# Maximum atomic spin moment and maximum gap near the Fermi level across point defects in crystals that contain niobium

I ran r2SCAN+rVV10 calculations in the unnamed plane-wave code on 11 point defects in crystals that contain niobium, and the table below collects their maximum atomic spin moment and maximum gap near the Fermi level.

```
crystal     crystal structure                                              defect  max. spin moment of an atom (μB)  max. gap near the Fermi level (eV)
NbVO5                      Cm  O vacancy (next to 1 Nb and 2 V), cell of 27 atoms                             0.748                                1.62
Ba3Nb2ZnO9              P-3m1                        Nb vacancy, cell of 29 atoms                             0.874                                1.60
YNbO4                    C2/c                         Y vacancy, cell of 23 atoms                             0.552                                2.57
NbGaO4                   C2/m                          Pb-doped, cell of 36 atoms                             0.185                                1.99
Nb2O5                    C2/c                          Cu-doped, cell of 42 atoms                             1.083                                1.69
TaNbO5                     Pm                           N-doped, cell of 28 atoms                             0.626                                1.35
LiNbO3                    R-3                           P-doped, cell of 40 atoms                             0.434                                1.27
ScNbO4                   P2/c                          Ge-doped, cell of 48 atoms                             0.326                                3.60
KLi4NbO5                  P-1                          Mo-doped, cell of 44 atoms                             0.433                                2.58
LaNbO4                 I4_1/a                          Ge-doped, cell of 48 atoms                             0.138                                4.48
NbInO4                   P2/c                          Zn-doped, cell of 24 atoms                             0.132                                3.73
```

I find the largest maximum gap near the Fermi level for Ge-doped LaNbO4 (4.48 eV) and the smallest for P-doped LiNbO3 (1.27 eV). I see a tendency for a larger maximum gap near the Fermi level to go with a smaller maximum atomic spin moment. It is not without exceptions. Cu-doped Nb2O5 and P-doped LiNbO3 do not fit the tendency. With 1.69 eV against 1.27 eV, Cu-doped Nb2O5 has the larger maximum gap near the Fermi level, while its maximum atomic spin moment of 1.083 μB is larger than the 0.434 μB of P-doped LiNbO3.